The table lists the in-plane Young's modulus and mean nearest-neighbour distance of 10 sheets that contain gallium, calculated with PET-OMAD-S in UPET.

| crystal | in-plane Young's modulus (N/m) | mean nearest-neighbour distance (Å) |
|---|---|---|
| GaInTe2 | 45 | 2.68 |
| GaInSe2 | 53 | 2.55 |
| Ga3In3Te2SeS3 | 54 | 2.53 |
| Ga2TeS | 57 | 2.46 |
| Ga2TeSe | 60 | 2.50 |
| Ga4Te2SeS | 60 | 2.46 |
| Ga6Te2Se3S | 62 | 2.44 |
| GaInS2 | 62 | 2.43 |
| GaS | 79 | 2.33 |
| GaN | 105 | 1.84 |

A larger mean nearest-neighbour distance generally goes with a lower in-plane Young's modulus, although not in every case. The tendency does not hold for Ga2TeSe and Ga2TeS. Although Ga2TeSe has a larger mean nearest-neighbour distance, 2.50 Å compared with 2.46 Å, its in-plane Young's modulus of 60 N/m is higher than the 57 N/m of Ga2TeS.